The table below gives the calculated maximum atomic spin moment and gap between filled and empty levels of 16 point defects in crystals that contain oxygen, obtained with HSEsol in the unnamed code. The crystal structures had been relaxed beforehand with r2SCAN.

```
crystal    crystal structure                                              defect  max. spin moment of an atom (μB)  gap between filled and empty levels (eV)
YScSi2O7                  C2                          Ga-doped, cell of 33 atoms                             0.681                                      1.59
TiO2                  P3_121                           P-doped, cell of 27 atoms                             0.405                                      2.03
BiFeO3                   R3c                 Bi-on-Fe antisite, cell of 30 atoms                             3.912                                      2.27
CaSeO4                I4_1/a                        Se vacancy, cell of 23 atoms                             0.370                                      2.50
Ti2SiGeO8               Immm                        Ti vacancy, cell of 35 atoms                             0.705                                      0.00
Sc2AlGaO6                 R3                          Sn-doped, cell of 40 atoms                             0.164                                      1.20
Zr2HfTiO8              I-42m                          Nb-doped, cell of 60 atoms                             0.546                                      2.28
CrReO4                 P-43m                                             6.25% N                             3.244                                      0.40
VSeO4                 P2_1/c  O vacancy (next to 1 Se and 2 V), cell of 47 atoms                             0.725                                      1.96
ScFeBi2O6                 R3                                            4.17% Cl                             3.890                                      0.60
Si2GeO6                   C2                        Ge vacancy, cell of 35 atoms                             0.691                                      2.93
MgCdSn2O6                 R3                          Bi-doped, cell of 40 atoms                             0.151                                      0.61
MgZn7O8                 Amm2          Zn vacancy (site 2 of 4), cell of 31 atoms                             0.430                                      0.22
K2CO3                   C2/c                                             8.33% B                             0.230                                      1.56
TaNbO5                    Pm                           N-doped, cell of 28 atoms                             0.635                                      2.16
SrSnO3                  Imma                                             16.7% P                             0.539                                      0.16
```

In this table there is no clear relation between maximum atomic spin moment and gap between filled and empty levels. The gap between filled and empty levels ranges from 0.00 eV for the Ti vacancy in Ti2SiGeO8 to 2.93 eV for the Ge vacancy in Si2GeO6. Nb-doped Zr2HfTiO8 and SrSnO3 with 16.7% P are close in maximum atomic spin moment, 0.546 μB against 0.539 μB, but not in gap between filled and empty levels, 2.28 eV against 0.16 eV.